Results for point defects in crystals that contain silicon: gap between filled and empty levels and maximum atomic spin moment

For 6 point defects in crystals that contain silicon, the gap between filled and empty levels and maximum atomic spin moment were calculated with vdW-DF2, using SIESTA, and are collected in the following table. The crystal structures had been relaxed with PBEsol before these calculations were made.

```
crystal    crystal structure                              defect  gap between filled and empty levels (eV)  max. spin moment of an atom (μB)
Zn4SiGeO8                I-4        Zn vacancy, cell of 27 atoms                                     0.000                              0.28
Si2GeO6                   C2          Ga-doped, cell of 36 atoms                                     0.034                              0.19
SiGeN2O                   Cm           P-doped, cell of 30 atoms                                     1.107                              0.68
ZnSiO3                  C2/m    O interstitial, cell of 31 atoms                                     0.621                              1.25
Mg2SiGeO6                 R3        Ge vacancy, cell of 39 atoms                                     0.000                              0.58
Si3H                       –  H vacancy, sheet, cell of 31 atoms                                     0.544                              0.65
```

A tendency can be seen for the gap between filled and empty levels to be larger where the maximum atomic spin moment is larger. An exception is seen with the Ge vacancy in Mg2SiGeO6 and Ga-doped Si2GeO6: the Ge vacancy in Mg2SiGeO6 has the larger maximum atomic spin moment (0.58 μB against 0.19 μB), yet its gap between filled and empty levels (0.000 eV) is smaller than that of Ga-doped Si2GeO6 (0.034 eV). The largest maximum atomic spin moment in the table is found for the O interstitial in ZnSiO3 (1.25 μB), and the smallest for Ga-doped Si2GeO6 (0.19 μB).